### Results for crystals of space group P-3m1: mean nearest-neighbour distance and Debye temperature

Listed in the table are the mean nearest-neighbour distance and Debye temperature of 14 crystals of space group P-3m1, computed with PET-MAD-S 1.6 using the UPET code. The mean atomic mass was not obtained from the calculations but simply worked out from each formula.

| crystal | mean nearest-neighbour distance (Å) | elastic Debye temperature (K) | mean atomic mass (u) |
|---|---|---|---|
| KTlI2 | 3.53 | 103.97 | 124 |
| La2YCd3 | 3.29 | 173.94 | 117 |
| ZnSn2Te3 | 3.04 | 168.34 | 114 |
| Ga2Ag9Sn | 2.89 | 171.60 | 102 |
| InAuSn2 | 2.88 | 143.47 | 137 |
| MgAl2AgAu2 | 2.70 | 241.39 | 97 |
| Al2CdCu | 2.50 | 299.24 | 57 |
| Zr4Al2CN | 2.46 | 539.69 | 56 |
| Ca2NF | 2.44 | 417.02 | 28 |
| SnP | 2.42 | 213.60 | 75 |
| TiNb2C3 | 2.21 | 725.87 | 45 |
| TaNbN2 | 2.20 | 591.58 | 75 |
| Sc2AlN3 | 2.15 | 934.75 | 26 |
| SrHfB2C2 | 2.02 | 679.16 | 52 |

- As a rule, though not without exceptions, the crystals whose Debye temperature is higher have a lower mean atomic mass.
- Look at TaNbN2 and Ca2NF to see that the rule is not strict: TaNbN2 has a higher Debye temperature (591.58 K against 417.02 K), but a higher mean atomic mass (75 u against 28 u).
- Of all the crystals in the table, Sc2AlN3 has the highest Debye temperature, at 934.75 K, and KTlI2 the lowest Debye temperature, at 103.97 K.